# A table of crystals that contain aluminium and their Poisson's ratio, Debye temperature, Fermi velocity and density of states near the Fermi level

Here are 18 crystals that contain aluminium with their Poisson's ratio, Debye temperature, Fermi velocity and density of states near the Fermi level. None of these numbers were measured. They come from r2SCAN calculations run in GPAW.

```
crystal	structure	Poisson's ratio	elastic Debye temperature (K)	mean Fermi velocity (×10⁵ m/s)	DOS within 0.2 eV of the Fermi level (states/eV per atom)
AlRu2Mo	Heusler	0.342	428.45	2.492	0.9
LiAl	Fd-3m	0.179	622.89	5.298	0.1
HfAl	P4/mmm	0.253	345.24	5.642	0.6
AlRu	CsCl type	0.277	533.84	5.702	0.8
Al2Co	antifluorite	0.311	488.64	5.800	0.6
AlRh	CsCl type	0.294	494.85	5.994	0.3
NbAl	Cmmm	0.298	451.63	6.008	0.4
AlP	rock salt	0.287	568.48	6.360	0.3
AlW	Cmmm	0.314	374.01	7.413	0.4
ZrAlCu2	Heusler	0.331	380.50	7.590	0.3
Al2Ru	antifluorite	0.354	381.53	7.927	0.4
YAl3	Cu3Au type	0.171	528.85	8.707	0.3
Li2AlPd	F-43m	0.300	379.37	9.022	0.3
Li2AlPt	F-43m	0.302	332.22	9.069	0.3
AlPt	R-3m	0.354	302.14	10.407	0.3
Al2Pt	antifluorite	0.359	302.87	10.463	0.4
AlAg	WC type	0.337	312.43	10.540	0.2
AlGaCu	half-Heusler	0.288	400.76	12.456	0.3
```

The Debye temperature ranges from 302.14 K for AlPt up to 622.89 K for LiAl. Sort the crystals by Debye temperature, and the Poisson's ratio mostly falls as you go. Not every crystal fits. Al2Co has a higher Debye temperature than HfAl, 488.64 K against 345.24 K. Yet its Poisson's ratio is higher, 0.311 against 0.253. 3 crystals in the table contain platinum. Their mean Debye temperature is 312.41 K. For the rest, it is 446.10 K.